# Density of states near the Fermi level and work function in films with (100) faces that contain indium

For 8 films with (100) faces that contain indium, the density of states near the Fermi level and work function given below were obtained from r2SCAN calculations performed in VASP 6.6.1. The calculations used structures previously relaxed with PBE.

\begin{tabular}{lrrrr}
\hline
crystal & crystal structure & film & DOS within 0.2 eV of the Fermi level (states/eV per atom) & work function (eV) \\
\hline
InAg3Sn2(100) & – & 7 Å, Sn at the surface & 0.55 & 4.267 \\
Ga2InAg3(100) & – & 7 Å, Ga at the surface & 0.34 & 4.408 \\
GaIn2Te3(100) & Immm & 6.5 Å & 0.50 & 4.711 \\
Al3In(100) & I4/mmm & 8.4 Å & 0.44 & 4.331 \\
InAg(100) & – & 7 Å, In at the surface & 0.40 & 4.238 \\
InNi2Bi(100) & Pmn2\_1 & 4.1 Å & 0.74 & 4.081 \\
InAg3(100) & C2/m & 15.1 Å & 0.28 & 4.252 \\
Al2InAg3(100) & – & 7 Å, Al at the surface & 0.31 & 4.476 \\
\hline
\end{tabular}

The lowest density of states near the Fermi level in the table is that of InAg3(100) (0.28 states/eV per atom), and the highest density of states near the Fermi level is that of InNi2Bi(100) (0.74 states/eV per atom). The density of states near the Fermi level shows no systematic dependence on the work function among these crystals.

Although the work function of InAg3Sn2(100) (4.267 eV) is close to that of InAg3(100) (4.252 eV), the density of states near the Fermi level is 0.55 states/eV per atom for InAg3Sn2(100) and 0.28 states/eV per atom for InAg3(100). The 5 crystals that contain silver have a mean density of states near the Fermi level of 0.38 states/eV per atom, the others one of 0.56 states/eV per atom.